# Calculated density and volume per atom for crystals of space group Pnma that contain oxygen

The table lists density and volume per atom for 16 crystals of space group Pnma that contain oxygen, calculated with PET-OMAD-S in UPET 0.3.1. Mean atomic mass needs no calculation. The formula fixes it.

```
crystal  mean atomic mass (u)  density (g/cm³)  volume per atom (Å³)
ZrO2                       41            3.261                  20.9
K2ZrO3                     36            3.440                  17.5
Ba2SiO4                    52            5.536                  15.7
PbCO3                      53            6.042                  14.7
LaInO3                     60            7.052                  14.2
WPO5                       42            4.925                  14.2
TiSO5                      23            2.763                  13.7
Ta2PbO6                    74            9.209                  13.3
Na2O                       21            2.588                  13.3
InPO4                      35            4.646                  12.5
NaTaO3                     50            7.098                  11.8
Li3PO4                     14            2.442                   9.8
ZnGeO3                     37            6.621                   9.3
ScAlO3                     24            4.299                   9.3
LiO                        11            2.350                   8.1
Li2O                       10            2.177                   7.6
```

As a rule, the entries with higher mean atomic masses also show higher densities. ZrO2 and InPO4 go against this: ZrO2 has the higher mean atomic mass (41 u against 35 u), yet its density is lower, 3.261 g/cm³ against 4.646 g/cm³.

The heavier atoms of ZrO2 do not make it denser than InPO4. Each atom in ZrO2 occupies 20.9 Å³, against 12.5 Å³ in InPO4, and density is mean atomic mass over volume per atom. Averaged over the 3 crystals that contain lithium, the density is 2.323 g/cm³. The remaining entries average 5.191 g/cm³.